## A table of distance to the site's neighbours, substitution energy and change in volume per atom for cadmium-doped crystals

We calculated the distance to the site's neighbours, substitution energy and change in volume per atom of 14 cadmium-doped crystals with MACE-MPA-0, using MACE, and collected the results in the table.

```
crystal    crystal structure                      defect  mean distance to neighbours (Å)  substitution energy (eV)  change in volume (%)
AlPd               CsCl type  Cd-doped, cell of 32 atoms                             2.77                      1.05                   1.5
Al3GaO6                  R-3  Cd-doped, cell of 40 atoms                             2.20                      3.58                   2.7
Al2SiO5                  P-1  Cd-doped, cell of 32 atoms                             2.20                      6.92                   4.9
Mg5Al3                  Amm2  Cd-doped, cell of 64 atoms                             3.09                     -0.15                   0.4
Al5CoW2               P4/mmm  Cd-doped, cell of 32 atoms                             2.84                      1.69                   2.1
NbAlWC                P6_3mc  Cd-doped, cell of 32 atoms                             2.98                      1.15                   1.2
AlGaCu2O4              P-3m1  Cd-doped, cell of 32 atoms                             2.20                      3.61                   3.7
Th3In5                  Cmcm  Cd-doped, cell of 32 atoms                             3.27                      0.39                  -0.1
AlGaIn2O6              P-6m2  Cd-doped, cell of 40 atoms                             2.18                      5.58                   3.3
AlInP2                 P-4m2  Cd-doped, cell of 32 atoms                             2.58                      1.16                   1.4
YAlIn2N4                  Pm  Cd-doped, cell of 32 atoms                             2.31                      3.86                  -0.5
Sc6In2O                Fm-3m  Cd-doped, cell of 36 atoms                             3.19                      0.53                  -0.3
Al2Ga3Sb5                R3m  Cd-doped, cell of 30 atoms                             2.83                      0.38                   1.3
Al2InP3               Cmc2_1  Cd-doped, cell of 36 atoms                             2.61                      0.30                   0.1
```

Among these crystals, Cd-doped YAlIn2N4 has the smallest change in volume per atom (-0.5 %) and Cd-doped Al2SiO5 the largest (4.9 %). In most cases a crystal with a larger change in volume per atom than another has a smaller distance to the site's neighbours.

One pair that goes against it is Cd-doped Al5CoW2 (change in volume per atom 2.1 %, distance to the site's neighbours 2.84 Å) and Cd-doped YAlIn2N4 (change in volume per atom -0.5 %, distance to the site's neighbours 2.31 Å). Cd-doped Al5CoW2 has the larger change in volume per atom, yet its distance to the site's neighbours is larger. Take the 5 crystals that contain oxygen. Their mean change in volume per atom is 2.9 %, against 0.8 % for the others. We treat the defects as neutral and take the pure elements as the source and sink of atoms for their energies.